The table below gives the density of states near the Fermi level, mean nearest-neighbour distance and density of 7 crystals of space group P6/mmm that contain aluminium, all calculated with PBE in GPAW.

<table>
<tr><th>crystal</th><th>DOS within 0.2 eV of the Fermi level (states/eV per atom)</th><th>mean nearest-neighbour distance (Å)</th><th>density (g/cm³)</th></tr>
<tr><td>VAl2</td><td>0.968</td><td>2.5798</td><td>3.909</td></tr>
<tr><td>NbAl2</td><td>0.629</td><td>2.6671</td><td>4.960</td></tr>
<tr><td>Al2Mo</td><td>0.606</td><td>2.6023</td><td>5.444</td></tr>
<tr><td>Zr4Al3</td><td>0.519</td><td>2.7959</td><td>5.359</td></tr>
<tr><td>LaAl3Pd2</td><td>0.473</td><td>2.7542</td><td>6.337</td></tr>
<tr><td>NaAlAg3</td><td>0.270</td><td>2.7934</td><td>6.230</td></tr>
<tr><td>AlB2</td><td>0.126</td><td>1.9553</td><td>3.135</td></tr>
</table>

The density is highest for LaAl3Pd2, at 6.337 g/cm³, and lowest for AlB2, at 3.135 g/cm³. In most cases a higher density goes with a larger mean nearest-neighbour distance, although there are exceptions. The trend breaks down for LaAl3Pd2 and Zr4Al3. Although LaAl3Pd2 has the higher density of the two (6.337 g/cm³ and 5.359 g/cm³), its mean nearest-neighbour distance is smaller than that of Zr4Al3 (2.7542 Å and 2.7959 Å).